For 8 crystals that contain oxygen we calculated the degree of spin polarisation near the Fermi level and density of states near the Fermi level with r2SCAN in VASP, and the results are in the table below. The structures used here come from an earlier relaxation with PBEsol. The mean atomic mass column is taken from the formula rather than from the calculations.

```
crystal,structure,degree of spin polarisation (%),mean atomic mass (u),DOS within 0.2 eV of the Fermi level (states/eV per atom)
TiAlO3,R3c,100.00,24.6,0.508
Na2CuO2,P-3m1,100.00,28.3,0.348
SrZrFe2O6,R32,26.65,38.7,0.385
MnFeSb2O6,R3,100.00,45.0,0.296
MnNiPd2O4,P2/m,23.77,48.8,0.264
InCuSn2O6,Pmm2,81.19,51.2,0.188
La2NiO4,I4/mmm,67.05,57.2,0.263
FePbO3,cubic perovskite,12.50,62.2,0.184
```

On the whole, the degree of spin polarisation near the Fermi level and the mean atomic mass move in opposite directions: a higher degree of spin polarisation near the Fermi level tends to come with a lower mean atomic mass. InCuSn2O6 and SrZrFe2O6 go the other way. Although the degree of spin polarisation near the Fermi level of InCuSn2O6 (81.19 %) is higher than that of SrZrFe2O6 (26.65 %), the mean atomic mass of InCuSn2O6 (51.2 u) is higher than that of SrZrFe2O6 (38.7 u).